Listed below are 18 crystals that contain aluminium together with their Grüneisen parameter, transverse speed of sound and shear modulus. Each value is the result of a PET-OMAD-S calculation performed in UPET.

<table>
<tr><th>crystal</th><th>structure</th><th>Grüneisen parameter at 300 K</th><th>transverse speed of sound (km/s)</th><th>shear modulus (GPa)</th></tr>
<tr><td>Al2CuAgS4</td><td>I-4</td><td>0.8</td><td>2.54</td><td>25</td></tr>
<tr><td>Al5Mo</td><td>P6_322</td><td>1.6</td><td>4.70</td><td>93</td></tr>
<tr><td>AlPt</td><td>P2_13</td><td>2.2</td><td>2.36</td><td>71</td></tr>
<tr><td>AlB3As4</td><td>P-43m</td><td>0.7</td><td>3.89</td><td>71</td></tr>
<tr><td>Al2CuAg</td><td>P-6m2</td><td>2.5</td><td>2.27</td><td>33</td></tr>
<tr><td>Al4As3P</td><td>P-43m</td><td>0.5</td><td>3.31</td><td>37</td></tr>
<tr><td>Al4P3N</td><td>P-43m</td><td>0.5</td><td>4.51</td><td>52</td></tr>
<tr><td>Al2NiCu</td><td>R3m</td><td>2.2</td><td>2.60</td><td>38</td></tr>
<tr><td>AlMoB</td><td>Cmcm</td><td>1.6</td><td>4.68</td><td>141</td></tr>
<tr><td>Y3AlC</td><td>Pm-3m</td><td>1.4</td><td>3.87</td><td>67</td></tr>
<tr><td>AlWB</td><td>Cmcm</td><td>1.6</td><td>3.73</td><td>149</td></tr>
<tr><td>AlIn3P4</td><td>P-4m2</td><td>0.6</td><td>2.78</td><td>33</td></tr>
<tr><td>AlRu2Mo</td><td>Heusler</td><td>2.2</td><td>3.01</td><td>88</td></tr>
<tr><td>TiAlN2</td><td>P-4m2</td><td>0.7</td><td>4.59</td><td>80</td></tr>
<tr><td>BaAl4</td><td>I4/mmm</td><td>1.7</td><td>2.69</td><td>26</td></tr>
<tr><td>Li2AlGaTe4</td><td>I-4</td><td>0.9</td><td>1.57</td><td>11</td></tr>
<tr><td>Al2O3</td><td>Cmc2_1</td><td>-0.5</td><td>4.27</td><td>46</td></tr>
<tr><td>GaAlSb2</td><td>I-42d</td><td>0.6</td><td>2.39</td><td>28</td></tr>
</table>

The highest transverse speed of sound in the table belongs to Al5Mo (4.70 km/s), the lowest to Li2AlGaTe4 (1.57 km/s). As a rule, the crystals whose transverse speed of sound is higher are also those whose shear modulus is higher. The tendency is not without exceptions. One departure from the trend concerns Al4As3P and AlPt. With a transverse speed of sound of 3.31 km/s, Al4As3P lies above AlPt at 2.36 km/s, but its shear modulus, 37 GPa, is lower than that of AlPt, 71 GPa. AlMoB and TiAlN2 differ little in transverse speed of sound, with 4.68 km/s and 4.59 km/s respectively, but considerably in shear modulus, with 141 GPa and 80 GPa. Dividing the table into the 3 crystals that contain copper and the remainder gives mean transverse speeds of sound of 2.47 km/s and 3.49 km/s, respectively.